**Films with (11-20) faces: minimum direct gap and electron affinity**

The table lists the minimum direct gap and electron affinity of 15 films with (11-20) faces. All values were calculated with PBE+D3 in SIESTA 5.4.2. The structures used here come from an earlier relaxation with PBEsol.

```
crystal	crystal structure	film	minimum direct gap (eV)	electron affinity (eV)
AlInCdO4(11-20)	R3m	6.6 Å	1.4	4.7
GaIn2As3(11-20)	P3m1	6.3 Å	0.8	4.5
MgGeN2(11-20)	P3m1	4.8 Å	0.8	4.2
ZnHgO2(11-20)	P3m1	5.0 Å	1.7	4.2
ZnHgTeSe(11-20)	P3m1	6.5 Å	1.7	3.8
GaAlAs2(11-20)	P3m1	8.0 Å	1.7	3.8
AlGa2AsP2(11-20)	P3m1	3.9 Å	2.1	3.6
AlGaInSb3(11-20)	P3m1	4.4 Å	1.4	3.5
ZnCd3Se2S2(11-20)	R3m	4.1 Å	2.4	3.5
GaIn3P4(11-20)	R3m	4.1 Å	2.1	3.4
Hg2TeSe(11-20)	R3m	4.5 Å	1.7	3.4
MgZn3HgS5(11-20)	R3m	3.9 Å	2.8	3.2
Mg5SeS4(11-20)	R3m	6.0 Å	3.1	2.8
LaAlO3(11-20)	R-3c	8.0 Å	3.9	2.3
NaLaO2(11-20)	R-3m	5.5 Å	2.0	1.0
```

AlInCdO4(11-20) has the largest electron affinity, with 4.7 eV. NaLaO2(11-20) has the smallest, with 1.0 eV. Crystals with a larger minimum direct gap mostly have a smaller electron affinity. Not every pair follows the trend. For AlGa2AsP2(11-20), the minimum direct gap is 2.1 eV and the electron affinity is 3.6 eV. For Hg2TeSe(11-20), they are 1.7 eV and 3.4 eV. So AlGa2AsP2(11-20) has the larger minimum direct gap but the larger electron affinity.